## A comparison of longitudinal speed of sound and Poisson's ratio for crystals of space group Fm-3m

The 14 crystals of space group Fm-3m in the table below are compared by their longitudinal speed of sound and Poisson's ratio, which were computed with LAMMPS at the EAM level.

| crystal | longitudinal speed of sound (km/s) | Poisson's ratio |
|---|---|---|
| NiMo3 | 5.77 | 0.285 |
| TaW3 | 4.92 | 0.298 |
| Al7Pt | 5.62 | 0.314 |
| Ni7Au | 4.91 | 0.319 |
| Ti3Mo | 5.90 | 0.328 |
| CoNi6Pt | 5.15 | 0.330 |
| Ta3Mo | 4.47 | 0.333 |
| TaFe3 | 5.12 | 0.353 |
| Cu6AuPt | 3.62 | 0.361 |
| AlAg7 | 3.81 | 0.361 |
| Ti6AgAu | 4.56 | 0.370 |
| Fe7Cu | 4.34 | 0.376 |
| Ta3Fe | 3.85 | 0.381 |
| FeAu7 | 3.54 | 0.398 |

The Poisson's ratio and the longitudinal speed of sound appear to be inversely linked, since a higher Poisson's ratio generally comes with a lower longitudinal speed of sound in this set. One exception can be seen when comparing Ti3Mo with TaW3. Although Ti3Mo has the higher Poisson's ratio (0.328 against 0.298), its longitudinal speed of sound of 5.90 km/s is higher than that of TaW3, which is 4.92 km/s.